## A table of maximum atomic spin moments for crystals that contain tantalum

This table lists the maximum atomic spin moments of 11 crystals that contain tantalum. The values were calculated with r2SCAN in VASP 6.6.1. A relaxation with PBE+U was done first. The calculations here use the resulting structures. The mean atomic mass follows from the formula alone. No calculation was needed for it.

```
crystal	structure	max. spin moment of an atom (μB)	mean atomic mass (u)
CsTa3Mn2O10	P4/mmm	4.62	59
TaMnGaO5	C2/c	4.58	48
Ta2Zn2CrO8	C2/c	3.67	52
RbTa2CrO7	Pmc2_1	2.94	56
Sr3TaCoO7	Aea2	2.88	51
Ca2TaVO6	P2_1/m	1.77	41
Sr2TaVO6	I4/m	1.77	50
Mg2Ta2Ni2O9	P-3c1	1.69	45
Na2TaVO6	P4/mmm	0.00	37
Sr2TaVO7	Cmcm	0.00	47
Li2Ta2Co2O9	P-3c1	0.00	43
```

In most cases, a larger maximum atomic spin moment goes with a higher mean atomic mass. Comparing Ca2TaVO6 and Sr2TaVO7 shows an exception. The maximum atomic spin moment is larger for Ca2TaVO6 (1.77 μB) than for Sr2TaVO7 (0.00 μB). The mean atomic mass, however, is lower for Ca2TaVO6 (41 u) than for Sr2TaVO7 (47 u). Of the crystals in the table, 4 contain vanadium. Their mean maximum atomic spin moment is 0.89 μB. The mean maximum atomic spin moment of all others is 2.91 μB. Some of these crystals exist only on paper. Calculations like ours cannot show whether all of them can be made.